For 12 crystals that contain germanium, the c-axis Drude plasma energy, electron mean free path at 300 K and c-axis product of resistivity and mean free path were calculated with PBEsol using the unnamed code. The results are collected in the following table.

```
crystal    structure  c-axis Drude plasma energy (eV)  electron mean free path at 300 K (nm)  c-axis product of resistivity and mean free path (×10⁻¹⁶ Ω m²)
VWGe4         P4/mmm                              2.2                                    9.4                                                            41.9
ZrGeSb        P4/nmm                              2.3                                   10.3                                                            63.0
HfTaV2Ge2       P4mm                              2.9                                    7.2                                                            23.4
TiMoGe4       P4/mmm                              3.4                                    8.5                                                            21.5
TiWSi2Ge2       P4mm                              3.7                                    9.5                                                            20.1
LaRhGe3         I4mm                              3.9                                    8.7                                                            18.6
SrIrGe3         I4mm                              4.6                                    8.8                                                            14.4
SrNi2Ge2      I4/mmm                              4.8                                    4.0                                                            12.7
LaRh2Ge2      I4/mmm                              5.2                                    7.5                                                            10.1
SrCuAuGe2      I-4m2                              6.7                                    8.1                                                            10.5
LiAuGe      P6_3/mmc                              7.9                                    6.6                                                             9.1
LiZnGe        P6_3mc                              9.2                                    5.4                                                             6.3
```

- On the whole, the c-axis product of resistivity and mean free path is larger where the electron mean free path at 300 K is longer, though the tendency is not strict.
- Comparing SrIrGe3 with HfTaV2Ge2 gives a counterexample. The electron mean free path at 300 K is longer for SrIrGe3 (8.8 nm against 7.2 nm), while the c-axis product of resistivity and mean free path is smaller (14.4 ×10⁻¹⁶ Ω m² against 23.4 ×10⁻¹⁶ Ω m²).
- The longest electron mean free path at 300 K in the table belongs to ZrGeSb, at 10.3 nm. The shortest belongs to SrNi2Ge2, at 4.0 nm.